## Crystals of space group P-3m1 compared by longitudinal speed of sound, elastic constant C12 and elastic constant C13

The following table collects calculated longitudinal speed of sound, elastic constant C12 and elastic constant C13 for 11 crystals of space group P-3m1. We obtain them with PBEsol in the unnamed code.

<table>
<tr><th>crystal</th><th>longitudinal speed of sound (km/s)</th><th>C12 (GPa)</th><th>C13 (GPa)</th></tr>
<tr><td>Y3Mg2In</td><td>4.456</td><td>31</td><td>16.33</td></tr>
<tr><td>CaMg2Sb2</td><td>4.473</td><td>29</td><td>23.06</td></tr>
<tr><td>La2TeS2</td><td>4.137</td><td>53</td><td>42.14</td></tr>
<tr><td>Ti3Al2Mo</td><td>6.794</td><td>114</td><td>75.73</td></tr>
<tr><td>AlGa2Co2</td><td>5.992</td><td>108</td><td>78.65</td></tr>
<tr><td>Ca2ZnO3</td><td>6.628</td><td>116</td><td>80.25</td></tr>
<tr><td>Ce2YO3</td><td>5.981</td><td>84</td><td>124.87</td></tr>
<tr><td>Zr2BC</td><td>7.440</td><td>126</td><td>155.38</td></tr>
<tr><td>Nb2N3</td><td>8.535</td><td>198</td><td>186.17</td></tr>
<tr><td>ZrMoN2</td><td>8.246</td><td>181</td><td>186.30</td></tr>
<tr><td>TaVC2</td><td>7.287</td><td>124</td><td>208.48</td></tr>
</table>

Crystals with a higher longitudinal speed of sound mostly have a higher elastic constant C12 as well. Compare CaMg2Sb2 with La2TeS2: the longitudinal speed of sound is 4.473 km/s for CaMg2Sb2 and 4.137 km/s for La2TeS2, while the elastic constant C12 is 29 GPa and 53 GPa. So the crystal with the higher longitudinal speed of sound here has the lower elastic constant C12.